The following table brings together 17 germanium-doped crystals, with substitution energy and density of states near the Fermi level for each, as calculated with PBEsol in the program VASP.

| crystal | crystal structure | defect | substitution energy (eV) | DOS within 0.4 eV of the Fermi level (states/eV per atom) |
|---|---|---|---|---|
| AcN | wurtzite | Ge-doped, cell of 48 atoms | 2.7 | 0.27 |
| Ga4As3N | P-43m | Ge-doped, cell of 32 atoms | 1.0 | 0.17 |
| CoNi2Si6 | P-3m1 | Ge-doped, cell of 36 atoms | 0.7 | 0.22 |
| CoNiSi4 | P4/mmm | Ge-doped, −1% biaxial strain in the (001) plane, cell of 24 atoms | 0.7 | 0.19 |
| Al2Ni | I4/mmm | Ge-doped, cell of 27 atoms | 0.7 | 0.29 |
| CoNi3Si8 | Cmmm | Ge-doped, cell of 24 atoms | 0.7 | 0.22 |
| GaIn2SbAs2 | P3m1 | Ge-doped, cell of 24 atoms | 0.5 | 0.13 |
| PdPt3Si4 | Pm | Ge-doped, cell of 32 atoms | 0.5 | 0.25 |
| NdBi2BrO4 | P4/mmm | Ge-doped, cell of 32 atoms | 0.4 | 0.61 |
| La2AuPt3Si4 | C2 | Ge-doped, cell of 30 atoms | 0.4 | 0.41 |
| Al3Ga | Cmmm | Ge-doped, cell of 32 atoms | 0.3 | 0.40 |
| In2BP2N | P3m1 | Ge-doped, cell of 24 atoms | 0.1 | 0.14 |
| YAl2 | cubic Laves | Ge-doped, cell of 24 atoms | −0.3 | 0.48 |
| LaGa2PtIr | Cmme | Ge-doped, cell of 30 atoms | −0.3 | 0.53 |
| Fe3Sn | P6_3/mmc | Ge-doped, cell of 24 atoms | −0.3 | 0.78 |
| CaAl2 | cubic Laves | Ge-doped, cell of 24 atoms | −0.3 | 0.48 |
| Cr3Ga | Pm-3n | Ge-doped, cell of 32 atoms | −0.4 | 0.67 |

The density of states near the Fermi level and the substitution energy tend to pull in opposite directions: where the density of states near the Fermi level is higher, the substitution energy is usually lower. The comparison between Ge-doped Al2Ni and Ge-doped In2BP2N breaks the pattern. The density of states near the Fermi level is 0.29 states/eV per atom for Ge-doped Al2Ni and 0.14 states/eV per atom for Ge-doped In2BP2N, but the substitution energy of Ge-doped Al2Ni, 0.7 eV, is higher than the 0.1 eV found for Ge-doped In2BP2N. Ge-doped GaIn2SbAs2 has the lowest density of states near the Fermi level in the table (0.13 states/eV per atom), and Ge-doped Fe3Sn the highest (0.78 states/eV per atom). A mean density of states near the Fermi level of 0.19 states/eV per atom for the 3 crystals that contain nitrogen stands against 0.40 states/eV per atom for all the others.